**Table of volume per atom and formation energy for crystals of three elements**

AM05 calculations in SIESTA gave the volume per atom and formation energy listed here for 8 crystals of three elements.

| crystal | structure | volume per atom (Å³) | formation energy (eV/atom) |
|---|---|---|---|
| CdGeN2 | R-3m | 16.202 | 0.619 |
| TaVO5 | P2/m | 12.601 | −2.516 |
| CdCN2 | R-3m | 13.244 | −0.004 |
| LiCu3Si2 | P-3m1 | 14.014 | 0.211 |
| SiGe4Pb3 | P-43m | 29.441 | 0.254 |
| MgGa3Pt | I4mm | 17.679 | −0.388 |
| K4PbO4 | P-1 | 21.059 | −1.380 |
| Cd2AsCl | R-3m | 23.287 | −0.337 |

In formation energy, the table spanned −2.516 eV/atom (TaVO5) to 0.619 eV/atom (CdGeN2). No clear relation between formation energy and volume per atom was found in this table.